# Table of band gap and minimum optical phonon frequency for crystals that contain zinc

The table below lists the band gap and minimum optical phonon frequency of 9 crystals that contain zinc, calculated with PBEsol in CP2K 2026.2.

| crystal | structure | band gap (eV) | min. optical phonon at Γ (cm⁻¹) |
|---|---|---|---|
| ZnCuP | half-Heusler | 0.000 | 123 |
| Sc2ZnPb | P4/mmm | 0.000 | 86 |
| ZnSnAs2 | I-42d | 0.000 | 54 |
| Zn4TeSeS2 | P3m1 | 0.155 | 37 |
| ZnCdTe2 | P3m1 | 0.620 | 31 |
| HgZnTe2 | P3m1 | 0.000 | 23 |
| ZnCd4Te5 | R3m | 0.486 | 23 |
| ZnCdSe2 | P3m1 | 0.515 | -26 |
| Ca2ZnMoO6 | I4/m | 2.110 | -130 |

Band gap and minimum optical phonon frequency run roughly against each other: the crystals with a larger band gap mostly have a lower minimum optical phonon frequency. An exception is found for Zn4TeSeS2 and HgZnTe2: Zn4TeSeS2 has the larger band gap of the two (0.155 eV against 0.000 eV), yet its minimum optical phonon frequency is higher (37 cm⁻¹ against 23 cm⁻¹). As is usual for PBEsol, the calculated band gaps are expected to be smaller than measured gaps. A negative entry among the phonon frequencies should be read as an imaginary frequency, which means that the structure is unstable in this form.